Maximum atomic spin moment, density of states near the Fermi level and distance to the site's neighbours in a set of point defects in crystals that contain nickel

The table lists 8 point defects in crystals that contain nickel. For each, it gives the maximum atomic spin moment, density of states near the Fermi level and distance to the site's neighbours. All values were calculated with r2SCAN+rVV10 in the unnamed code.

```
crystal,crystal structure,defect,max. spin moment of an atom (μB),DOS within 0.4 eV of the Fermi level (states/eV per atom),mean distance to neighbours (Å)
MnNi,CsCl type,"Fe-doped, cell of 32 atoms",3.85,0.6,2.4802
FeNi3,Cu3Au type,"Hf-doped, cell of 32 atoms",3.28,0.6,2.5652
AlNi7,Fm-3m,"Cd-doped, cell of 32 atoms",0.80,1.0,2.5448
Al3NiCuPt,R3m,"Fe-doped, cell of 24 atoms",3.18,0.5,2.7264
Ni,fcc,"Re-doped, cell of 27 atoms",0.84,1.2,2.4663
InNi,CsCl type,6.25% Co,1.42,0.5,2.6987
NiPdGe,P4/nmm,25% Fe,2.19,0.3,2.6083
Fe4Co3Ni,Im-3m,"Zn-doped, cell of 32 atoms",3.10,0.6,2.4805
```

A larger distance to the site's neighbours mostly goes with a lower density of states near the Fermi level. The link is not strict. Cd-doped AlNi7 and Fe-doped MnNi break this trend. Cd-doped AlNi7 has the larger distance to the site's neighbours of the two, 2.5448 Å against 2.4802 Å. Yet its density of states near the Fermi level is higher: 1.0 states/eV per atom against 0.6 states/eV per atom. Among these crystals, Fe-doped Al3NiCuPt has the largest distance to the site's neighbours. Re-doped Ni has the smallest one.